### Results for crystals that contain carbon, volume per atom and density

Below are 12 crystals that contain carbon with their volume per atom and density. The values were calculated with MACE-MPA-0, using MACE.

```
crystal     structure  volume per atom (Å³)  density (g/cm³)
TiNb2C3          Immm                  11.0              6.8
Nb4CN3           Cmm2                  11.1              8.0
Ti3Al2W3C4       P3m1                  12.3              9.0
W2C         CdI2 type                  12.6             16.6
Zr2CN            Pmmm                  12.7              6.8
Si3C               P3                  15.0              2.7
HfNbAlC        P6_3mc                  15.8              8.2
NbInC2         P6_3mc                  15.8              6.1
Si4GeSnC2          Pm                  16.8              4.1
Si5C             P3m1                  17.0              2.5
ScAlTeC           R3m                  21.3              4.1
Ca2LaPC          P4mm                  24.7              3.5
```

Of the crystals in the table, W2C has the highest density, 16.6 g/cm³, and Si5C the lowest density, 2.5 g/cm³. The volume per atom and the density mostly run opposite: where the volume per atom is larger, the density tends to be lower. W2C and TiNb2C3 go against this. The volume per atom of W2C is larger (12.6 Å³ against 11.0 Å³), but its density is higher (16.6 g/cm³ against 6.8 g/cm³). Although W2C has the larger volume per atom, it is denser than TiNb2C3, because its mean atomic mass is higher: 126.56 u against 44.95 u. Density is mean atomic mass over volume per atom, so the heavier atoms outweigh the extra room. HfNbAlC is another exception. Its volume per atom is larger than that of Zr2CN (15.8 Å³ against 12.7 Å³), yet its density is higher (8.2 g/cm³ against 6.8 g/cm³). HfNbAlC takes up more room per atom than Zr2CN but is still the denser of the two. Its atoms are heavier on average (77.60 u against 52.12 u), and since density is mean atomic mass over volume per atom, this accounts for the result. Averaged over the 3 crystals that contain silicon, the density is 3.1 g/cm³, against 7.7 g/cm³ for the rest. W2C and Zr2CN show that a similar volume per atom need not mean a similar density: 12.6 Å³ and 12.7 Å³, but 16.6 g/cm³ and 6.8 g/cm³.